## Ionisation energy, electron affinity and minimum direct gap of films with (110) faces

For 9 films with (110) faces, the table gives the ionisation energy, electron affinity and minimum direct gap as calculated with HSEsol in VASP. Structures were not relaxed with the method used here but earlier, with LDA.

```json
[
  {"crystal": "ScAl2GaN4(110)", "crystal structure": "–", "film": "8 Å, Ga at the surface", "ionisation energy (eV)": 5.5, "electron affinity (eV)": 3.23, "minimum direct gap (eV)": 2.49},
  {"crystal": "ZnSnSb2(110)", "crystal structure": "I-42d", "film": "4.4 Å", "ionisation energy (eV)": 5.2, "electron affinity (eV)": 4.22, "minimum direct gap (eV)": 1.35},
  {"crystal": "LuScAl2N4(110)", "crystal structure": "–", "film": "8 Å, Lu at the surface", "ionisation energy (eV)": 3.1, "electron affinity (eV)": 1.51, "minimum direct gap (eV)": 1.58},
  {"crystal": "RbKCl2(110)", "crystal structure": "P4/mmm", "film": "9.4 Å", "ionisation energy (eV)": 7.1, "electron affinity (eV)": 0.96, "minimum direct gap (eV)": 6.11},
  {"crystal": "InSb(110)", "crystal structure": "zinc blende", "film": "18.2 Å", "ionisation energy (eV)": 4.9, "electron affinity (eV)": 3.85, "minimum direct gap (eV)": 1.09},
  {"crystal": "SnS2(110)", "crystal structure": "I-42d", "film": "5.7 Å", "ionisation energy (eV)": 6.5, "electron affinity (eV)": 3.76, "minimum direct gap (eV)": 2.85},
  {"crystal": "SiO2(110)", "crystal structure": "C222_1", "film": "4.3 Å", "ionisation energy (eV)": 9.8, "electron affinity (eV)": 2.33, "minimum direct gap (eV)": 7.45},
  {"crystal": "YScAl2N4(110)", "crystal structure": "–", "film": "8 Å, Y at the surface", "ionisation energy (eV)": 2.4, "electron affinity (eV)": 1.47, "minimum direct gap (eV)": 0.93},
  {"crystal": "ScAlN2(110)", "crystal structure": "–", "film": "8 Å, Sc at the surface", "ionisation energy (eV)": 4.2, "electron affinity (eV)": 1.71, "minimum direct gap (eV)": 2.51}
]
```

A larger minimum direct gap mostly goes with a higher ionisation energy in this table. LuScAl2N4(110) goes against this tendency. Its minimum direct gap is larger than that of InSb(110) (1.58 eV against 1.09 eV), yet its ionisation energy, 3.1 eV, is lower than the 4.9 eV of InSb(110). Likewise, ScAlN2(110) does not fit the pattern when set beside ZnSnSb2(110). Its minimum direct gap is larger (2.51 eV against 1.35 eV), yet the ionisation energy of ScAlN2(110) is lower than that of ZnSnSb2(110), 4.2 eV against 5.2 eV.